Computed band gap and mean nearest-neighbour distance for crystals that contain beryllium

For this table we took 12 crystals that contain beryllium and ran PBEsol+D3 calculations in GPAW to get their band gap and mean nearest-neighbour distance.

<table>
<tr><th>crystal</th><th>band gap (eV)</th><th>mean nearest-neighbour distance (Å)</th></tr>
<tr><td>Be2Br3Cl (Cm)</td><td>5.28</td><td>2.106</td></tr>
<tr><td>BeTe (zinc blende)</td><td>1.79</td><td>2.416</td></tr>
<tr><td>NaBeSb (P6_3/mmc)</td><td>0.88</td><td>2.673</td></tr>
<tr><td>BeSe (zinc blende)</td><td>2.43</td><td>2.211</td></tr>
<tr><td>BeSe (NiAs type)</td><td>0.44</td><td>2.423</td></tr>
<tr><td>ZnBeSn2As4 (I-42m)</td><td>0.17</td><td>2.357</td></tr>
<tr><td>BeSe (wurtzite)</td><td>3.02</td><td>2.210</td></tr>
<tr><td>ZnBePb2As4 (I-42m)</td><td>0.00</td><td>2.379</td></tr>
<tr><td>ZnBeSi2As4 (I-42m)</td><td>0.48</td><td>2.274</td></tr>
<tr><td>BeBr2 (Ibam)</td><td>5.10</td><td>2.187</td></tr>
<tr><td>BeSe (rock salt)</td><td>0.00</td><td>2.422</td></tr>
<tr><td>BeBrCl (Ima2)</td><td>5.57</td><td>2.079</td></tr>
</table>

We grouped together the 3 crystals that contain bromine. Their band gap averaged 5.32 eV, while the other crystals averaged 1.02 eV. Crystals whose band gap was larger usually had a mean nearest-neighbour distance that was smaller, with some exceptions. Take NaBeSb and ZnBePb2As4. NaBeSb had a larger band gap (0.88 eV vs. 0.00 eV) but a larger mean nearest-neighbour distance (2.673 Å vs. 2.379 Å), which went against the trend. We should keep in mind that calculations of this kind do not settle whether all of these crystals can be made. Some are known only on paper.